Calculated energy above the bulk, band gap and mean nearest-neighbour distance of sheets that contain selenium

For 10 sheets that contain selenium we calculated the energy above the bulk, band gap and mean nearest-neighbour distance with PBEsol+D3, using SIESTA. The results are collected in the table below.

```
crystal               form  energy above the bulk (J/m²)  band gap (eV)  mean nearest-neighbour distance (Å)
Sb2Se3            2 layers                          0.69            0.7                                2.709
ZnSnSe2           2 layers                          0.61            0.4                                2.565
BiSbSe3           2 layers                          0.56            0.4                                2.868
ZnBi2Se4      single layer                          0.54            0.9                                2.771
Bi2Sb2Te3Se3      2 layers                          0.52            0.5                                2.914
Sn4Te3SeS4        2 layers                          0.52            0.0                                2.716
SnSe2         single layer                          0.41            0.8                                2.735
In4Se3S       single layer                          0.39            1.9                                2.607
Ga4SeS3       single layer                          0.38            2.5                                2.361
Al2SeS            3 layers                          0.32            1.4                                2.390
```

A larger band gap is, on the whole, accompanied by a lower energy above the bulk. This tendency is not without exceptions. Sb2Se3 has a larger band gap than Sn4Te3SeS4 (0.7 eV against 0.0 eV), yet its energy above the bulk is higher (0.69 J/m² against 0.52 J/m²). At 0.69 J/m², the energy above the bulk of Sb2Se3 is the highest in the set. The lowest value, 0.32 J/m², belongs to Al2SeS. Crystals that contain sulfur, of which there are 4, show a mean energy above the bulk of 0.40 J/m², against 0.56 J/m² for the rest of the table.